Worked example: mean nearest-neighbour distance and surface energy for films with (0001) faces

The table lists 6 films with (0001) faces together with their mean nearest-neighbour distance and surface energy. All values were calculated with SevenNet-l3i5+D3(BJ) in SevenNet 0.13.0.

| crystal | crystal structure | film | mean nearest-neighbour distance (Å) | surface energy (J/m²) |
|---|---|---|---|---|
| Y2O3(0001) | R-3c | 10.0 Å | 2.1785 | 1.60 |
| ScInO3(0001) | R-3 | 9.7 Å | 2.0731 | 1.34 |
| SrCd2P2(0001) | P-3m1 | 22.0 Å | 2.7087 | 0.70 |
| Si3N4(0001) | P6_3/m | 4.4 Å | 1.6686 | 3.15 |
| BeF2(0001) | P3_121 | 7.0 Å | 1.4973 | 0.96 |
| GaInO3(0001) | R-3 | 18.8 Å | 1.9989 | 1.31 |

Now we compare the mean nearest-neighbour distance with the surface energy. In this table, no clear relation between them can be seen. Look at the column for the surface energy. Its largest entry, 3.15 J/m², is that of Si3N4(0001). Its smallest entry, 0.70 J/m², is that of SrCd2P2(0001).